### Ionisation energy and minimum direct gap for a set of films with (11-20) faces that contain nitrogen

The following table collects the calculated ionisation energy and minimum direct gap of 13 films with (11-20) faces that contain nitrogen. The calculations were carried out in GPAW at the HSE06@PBE level. Before these calculations, the structures were relaxed with PBE.

```
crystal           crystal structure                     film  ionisation energy (eV)  minimum direct gap (eV)
GaAlN2(11-20)                  R-3m                    8.9 Å                     5.6                    1.445
GaInN2(11-20)                   R3m                    5.1 Å                     6.0                    1.509
InAlN2(11-20)                  P3m1                    5.0 Å                     5.9                    1.684
MgGeN2(11-20)                  P3m1                    4.9 Å                     6.1                    1.852
Al3B3SbN5(11-20)                  –   9 Å, Sb at the surface                     5.4                    2.036
AlGaInN3(11-20)                P3m1                    6.6 Å                     6.3                    2.154
Al5In2N7(11-20)                   –  11 Å, In at the surface                     5.9                    2.341
AlBPN(11-20)                   P3m1                    6.3 Å                     5.8                    2.717
GaAl3N4(11-20)                 P3m1                    4.7 Å                     6.3                    2.947
Ga3AlN4(11-20)                 P3m1                    8.0 Å                     6.6                    3.015
AlN(11-20)                 wurtzite                    6.3 Å                     6.7                    4.023
BN(11-20)                  wurtzite                    3.8 Å                     7.1                    4.168
CaCN2(11-20)                   R-3m                    3.7 Å                     6.2                    4.590
```

The minimum direct gap ranges from 1.445 eV for GaAlN2(11-20) to 4.590 eV for CaCN2(11-20). Crystals with a larger minimum direct gap tend to have a higher ionisation energy as well. A counterexample is provided by AlBPN(11-20) and MgGeN2(11-20). The minimum direct gap is 2.717 eV for AlBPN(11-20) and 1.852 eV for MgGeN2(11-20), so that of AlBPN(11-20) is larger. The ionisation energy is 5.8 eV for AlBPN(11-20) and 6.1 eV for MgGeN2(11-20), so that of AlBPN(11-20) is lower.